# Computed density of states near the Fermi level and Fermi velocity of crystals of two elements

We calculated density of states near the Fermi level and Fermi velocity for 6 crystals of two elements. The method was RPBE, and the program was GPAW. The crystal structures were relaxed beforehand with LDA.

| crystal | DOS within 0.2 eV of the Fermi level (states/eV per atom) | mean Fermi velocity (×10⁵ m/s) |
|---|---|---|
| MnZn3 (Cu3Au type) | 0.5 | 4.5 |
| TaC (R-3m) | 0.4 | 2.9 |
| MnPt3 (Cu3Au type) | 0.8 | 4.1 |
| MnPd3 (Cu3Au type) | 0.9 | 3.4 |
| MnNi3 (Cu3Au type) | 1.1 | 2.5 |
| PbC (R-3m) | 0.3 | 7.7 |

On the whole, the density of states near the Fermi level drops as the Fermi velocity rises. One exception involves MnPt3 and TaC. Of the two, MnPt3 has the higher Fermi velocity, 4.1 ×10⁵ m/s to 2.9 ×10⁵ m/s. Its density of states near the Fermi level, at 0.8 states/eV per atom, is higher than the 0.4 states/eV per atom of TaC. Of all entries, PbC has the highest Fermi velocity (7.7 ×10⁵ m/s). MnNi3 has the lowest (2.5 ×10⁵ m/s).